Calculated values: density, maximum zone-centre phonon frequency without LO shift and elastic constant C33 of crystals of space group P6_3/mmc

Below, 9 crystals of space group P6_3/mmc with their density, maximum zone-centre phonon frequency without LO shift and elastic constant C33, each value calculated at the MACE-MPA-0 level in MACE 0.3.16.

```
crystal  density (g/cm³)  max. phonon at Γ, no LO shift (cm⁻¹)  C33 (GPa)
KPbAs               4.96                                111.07         26
BaPdSe3             6.14                                205.78         41
Li9Pb4              5.54                                334.89         60
CoSiGe              6.06                                329.13         61
GaAu2              14.49                                146.88        122
HfMnSi              9.39                                371.30        162
Cr2AlGe             6.15                                220.01        214
Ti2VC2              4.79                                589.85        262
ScInO2              5.39                                533.24        361
```

In most cases, the crystal with the higher maximum zone-centre phonon frequency without LO shift also has the higher elastic constant C33. Li9Pb4 and GaAu2 do not fit the tendency. The maximum zone-centre phonon frequency without LO shift of Li9Pb4 is higher (334.89 cm⁻¹ against 146.88 cm⁻¹), while its elastic constant C33 is lower (60 GPa against 122 GPa).